# Calculated volume per atom and density of crystals that contain antimony

The following values of volume per atom and density for 13 crystals that contain antimony are calculated, not measured. The calculations used PET-OMat-S as implemented in UPET 0.3.1. The mean atomic mass is not a calculated result but follows directly from the formula.

```
crystal	structure	mean atomic mass (u)	volume per atom (Å³)	density (g/cm³)
AlIn2SbP2	Imm2	73.39	27.48	4.435
In2Au2PdSb	R3m	141.96	23.58	9.999
Ga3In2Sb4P	R3m	95.68	30.75	5.167
Li5SbO	F-43m	24.64	16.78	2.438
Al4In4Sb5As3	P3m1	87.55	30.69	4.737
Ni4AgSn2Sb	I4/mmm	87.73	17.57	8.293
Li2TaSbS6	R3	50.89	19.89	4.248
Co3Ni3Sb2	P4mm	74.55	12.74	9.719
Bi3Sb2Te5	R-3m	150.85	31.98	7.833
B4Sb2AsN	R3m	46.96	14.45	5.398
AlGa4Sb2As3	R3m	77.42	26.34	4.881
Cu3SbTe4	Fmm2	102.85	28.57	5.979
InSb	I-4m2	118.29	28.28	6.946
```

The largest volume per atom here belongs to Bi3Sb2Te5 (31.98 Å³), and the smallest to Co3Ni3Sb2 (12.74 Å³). On the whole, the mean atomic mass tends to be higher where the volume per atom is larger. Compare Al4In4Sb5As3 and In2Au2PdSb: the volume per atom is larger for Al4In4Sb5As3 (30.69 Å³ as opposed to 23.58 Å³), yet the mean atomic mass of Al4In4Sb5As3 is lower, at 87.55 u against 141.96 u. Averaged over the 5 crystals that contain indium, the volume per atom is 28.16 Å³, compared with 21.04 Å³ for the others.